The table lists the work function and density of states near the Fermi level of 7 films that contain silicon, all calculated with PBE in PySCF. The crystal structures had been relaxed with PBEsol before these calculations.

\begin{tabular}{lrrrr}
\hline
crystal & crystal structure & film & work function (eV) & DOS within 0.2 eV of the Fermi level (states/eV per atom) \\
\hline
TaSi2(0001) & P6\_222 & 6.6 Å & 4.4 & 0.836 \\
CoSi2(111) & – & 9 Å, Si at the surface & 5.2 & 0.712 \\
WSiAs(001) & – & 8 Å, As at the surface & 4.8 & 0.686 \\
LaRu2Si2(100) & I4/mmm & 6.3 Å & 4.1 & 0.664 \\
NbWSi4(010) & P2\_1/m & 6.9 Å & 4.3 & 0.652 \\
Pd2SiGe(100) & Pmn2\_1 & 6.9 Å & 4.3 & 0.351 \\
RuSi(110) & CsCl type & 12.4 Å & 5.1 & 0.279 \\
\hline
\end{tabular}

The work function ranges from 4.1 eV for LaRu2Si2(100) to 5.2 eV for CoSi2(111). In this table, the work function and the density of states near the Fermi level show no clear relation.